## Table of lattice parameter a, maximum zone-centre phonon frequency without LO shift, density and formation energy for crystals with the antifluorite structure that contain platinum

For 6 crystals with the antifluorite structure that contain platinum, we calculated the lattice parameter a, maximum zone-centre phonon frequency without LO shift, density and formation energy with PET-OMat-S, using UPET 0.3.1. The results are collected in the table below.

```
crystal  a (Å)  max. phonon at Γ, no LO shift (cm⁻¹)  density (g/cm³)  formation energy (eV/atom)
In2Pt    6.467                                 127.2             10.4                      -0.495
Ga2Pt    6.020                                 150.7             10.2                      -0.572
Pt2Si    5.732                                 314.0             14.7                      -0.712
Pt2P     5.760                                 203.6             14.6                      -0.252
Mg2Pt    6.283                                 267.8              6.5                      -0.626
Al2Pt    5.958                                 268.6              7.8                      -0.896
```

In most cases, the crystal with the higher maximum zone-centre phonon frequency without LO shift has the lower formation energy. Against the tendency, the formation energy of Pt2Si is higher than that of Al2Pt (-0.712 eV/atom against -0.896 eV/atom), even though Pt2Si has the higher maximum zone-centre phonon frequency without LO shift (314.0 cm⁻¹ against 268.6 cm⁻¹). For Al2Pt -0.896 eV/atom, Ga2Pt -0.572 eV/atom, In2Pt -0.495 eV/atom, where one element moves down a group, the formation energy rises at every step.